Formation energy, volume per atom, minimum direct gap and effective electron mass of crystals of space group Cm

Listed below are the formation energy, volume per atom, minimum direct gap and effective electron mass of 12 crystals of space group Cm, as calculated with r2SCAN in VASP 6.6.1.

| crystal | formation energy (eV/atom) | volume per atom (Å³) | minimum direct gap (eV) | electron mass (mₑ) |
|---|---|---|---|---|
| La3YO6 | −3.77 | 15.68 | 4.4 | 1.25 |
| BaZr2PbO6 | −3.20 | 14.79 | 4.3 | 0.67 |
| MgSiO3 | −2.75 | 10.14 | 2.1 | 0.45 |
| CaMg2CdO4 | −2.44 | 14.36 | 2.4 | 0.35 |
| Sc3Al4GaN8 | −1.56 | 11.92 | 3.7 | 0.35 |
| Y2ScInN4 | −1.52 | 13.41 | 1.7 | 0.39 |
| Mg4TeSeS2 | −1.42 | 25.95 | 2.6 | 0.27 |
| ScAl2InS6 | −1.31 | 20.90 | 1.9 | 0.46 |
| Mg2ZnCdSeS3 | −1.22 | 23.27 | 2.6 | 0.22 |
| LuScIn2N4 | −1.02 | 12.60 | 1.7 | 0.18 |
| Cd5Se2S3 | −0.77 | 26.78 | 1.3 | 0.12 |
| Sn4Se5S3 | −0.44 | 25.90 | 0.7 | 0.35 |

On the whole, a higher formation energy tends to come with a smaller effective electron mass. This does not hold for ScAl2InS6 and CaMg2CdO4. The formation energy of ScAl2InS6 is higher (−1.31 eV/atom against −2.44 eV/atom), but its effective electron mass of 0.46 mₑ is larger than the 0.35 mₑ of CaMg2CdO4. Averaged over the 4 crystals that contain oxygen, the effective electron mass is 0.68 mₑ. For the remaining crystals the mean is 0.29 mₑ.